Table of substitution energy, distance to the site's neighbours, change in volume per atom and density of states near the Fermi level for phosphorus-doped crystals that contain carbon

The data set covers 10 phosphorus-doped crystals that contain carbon. For each of them the table gives the substitution energy, distance to the site's neighbours, change in volume per atom and density of states near the Fermi level, calculated with r2SCAN in the unnamed plane-wave code.

| crystal | crystal structure | defect | substitution energy (eV) | mean distance to neighbours (Å) | change in volume (%) | DOS within 0.4 eV of the Fermi level (states/eV per atom) |
|---|---|---|---|---|---|---|
| Si2Ge2SnC | Cm | P-doped, cell of 36 atoms | -2.48 | 2.448 | 2.82 | 0.126 |
| ZnSiCS | R3m | P-doped, cell of 28 atoms | -1.58 | 2.114 | 3.91 | 0.175 |
| Si5C | I-4m2 | P-doped, cell of 54 atoms | -0.27 | 2.275 | -0.43 | 0.108 |
| NbSiC2 | P3m1 | P-doped, cell of 32 atoms | -0.23 | 2.209 | 3.14 | 0.263 |
| Ta2WMoC4 | Amm2 | P-doped, cell of 24 atoms | 0.01 | 2.369 | 3.33 | 0.470 |
| ZrTi2C3 | P-3m1 | P-doped, cell of 24 atoms | 0.68 | 2.394 | 3.81 | 0.177 |
| Nb4WCN4 | P3m1 | P-doped, cell of 40 atoms | 0.86 | 2.344 | 2.11 | 0.186 |
| Hf3NbC4 | R-3m | P-doped, cell of 32 atoms | 0.95 | 2.450 | 2.64 | 0.207 |
| HfTa3C4 | R-3m | P-doped, +3% biaxial strain in the (111) plane, cell of 32 atoms | 1.10 | 2.454 | 1.51 | 0.302 |
| Nb2C | CdI2 type | P-doped, −1% biaxial strain in the (0001) plane, cell of 27 atoms | 1.73 | 2.312 | 1.17 | 0.404 |

As a rule, the substitution energy is higher where the density of states near the Fermi level is higher, though not in every case. Compare P-doped Ta2WMoC4 with P-doped Hf3NbC4. With 0.470 states/eV per atom against 0.207 states/eV per atom, P-doped Ta2WMoC4 has a higher density of states near the Fermi level, yet its substitution energy of 0.01 eV is lower than the 0.95 eV of P-doped Hf3NbC4.

In this table P-doped Nb2C reaches the highest substitution energy, 1.73 eV, while P-doped Si2Ge2SnC has the lowest substitution energy, -2.48 eV. P-doped ZnSiCS and P-doped ZrTi2C3 show how far apart the substitution energy can be at nearly equal density of states near the Fermi level: 0.175 states/eV per atom and 0.177 states/eV per atom for the density of states near the Fermi level, -1.58 eV and 0.68 eV for the substitution energy. The mean substitution energy comes to -1.14 eV over the 4 crystals that contain silicon, and to 0.89 eV over all others. All defects I list are neutral. Their energies assume that atoms are exchanged with the pure elements.